This table holds volume per atom, Debye temperature, density and longitudinal speed of sound of 8 crystals of space group I4/mmm that contain arsenic. Each value is a PBEsol result from the unnamed code.

| crystal | volume per atom (Å³) | elastic Debye temperature (K) | density (g/cm³) | longitudinal speed of sound (km/s) |
|---|---|---|---|---|
| Ba8As4H2O | 29.72 | 209.2 | 5.3 | 3.550 |
| Ba2Ca3As2O2 | 24.04 | 294.7 | 4.4 | 4.448 |
| ZrPd7As2 | 16.12 | 282.4 | 10.2 | 4.782 |
| ScPd7As2 | 15.94 | 297.1 | 9.8 | 4.840 |
| YSc2InAs4 | 21.85 | 322.3 | 5.6 | 4.942 |
| LaFe2As2 | 16.67 | 365.1 | 8.0 | 4.998 |
| TaAs2 | 16.29 | 373.5 | 11.2 | 5.008 |
| Ca4As2O | 22.07 | 415.5 | 3.5 | 5.858 |

Mostly, the Debye temperature is higher in crystals whose longitudinal speed of sound is higher. The tendency does not always hold. For ZrPd7As2, the longitudinal speed of sound is higher than for Ba2Ca3As2O2 (4.782 km/s against 4.448 km/s), and still its Debye temperature is lower (282.4 K against 294.7 K). Of all entries, Ca4As2O shows the highest Debye temperature (415.5 K) and Ba8As4H2O the lowest (209.2 K). Not all of these crystals need be possible to make, and such calculations do not settle it. Some exist only on paper.